This entry collects calculated values of the substitution energy, distance to the site's neighbours and change in volume per atom for 11 arsenic-doped crystals that contain oxygen. All calculations were carried out in MACE at the MACE-MPA-0 level.

| crystal | crystal structure | defect | substitution energy (eV) | mean distance to neighbours (Å) | change in volume (%) |
|---|---|---|---|---|---|
| ZrSO | P4/nmm | As-doped, cell of 24 atoms | 1.891 | 2.94 | 0.7 |
| La2SeO2 | P-3m1 | As-doped, cell of 30 atoms | 2.324 | 3.09 | -0.1 |
| Li3PO4 | Pmn2_1 | As-doped, cell of 32 atoms | 3.888 | 1.72 | 2.0 |
| ZnCdO2 | R3m | As-doped, cell of 28 atoms | 4.122 | 2.48 | 3.6 |
| Ta2O5 | Pbam | As-doped, cell of 28 atoms | 5.484 | 2.54 | 3.5 |
| Ca2SnO4 | Pbam | As-doped, cell of 28 atoms | 6.019 | 2.65 | 6.5 |
| SnO2 | Pa-3 | As-doped, cell of 24 atoms | 6.488 | 2.30 | 10.4 |
| ZnAlNO | Pmc2_1 | As-doped, cell of 32 atoms | 6.504 | 2.29 | 4.6 |
| CaO | rock salt | As-doped, cell of 32 atoms | 7.327 | 2.65 | 5.8 |
| BaSrTi2O6 | Pmm2 | As-doped, cell of 30 atoms | 7.655 | 2.49 | 9.4 |
| BaTiO3 | Amm2 | As-doped, cell of 40 atoms | 7.936 | 2.34 | 5.8 |

The change in volume per atom and the substitution energy tend to increase together: where the change in volume per atom is larger, the substitution energy is mostly higher too. An exception is As-doped SnO2 compared with As-doped BaTiO3: its change in volume per atom is larger, 10.4 % against 5.8 %, yet its substitution energy, 6.488 eV, is lower than the 7.936 eV of As-doped BaTiO3. The substitution energy ranges from 1.891 eV for As-doped ZrSO to 7.936 eV for As-doped BaTiO3.

The defects are neutral, and their energies refer to atoms exchanged with the pure elements.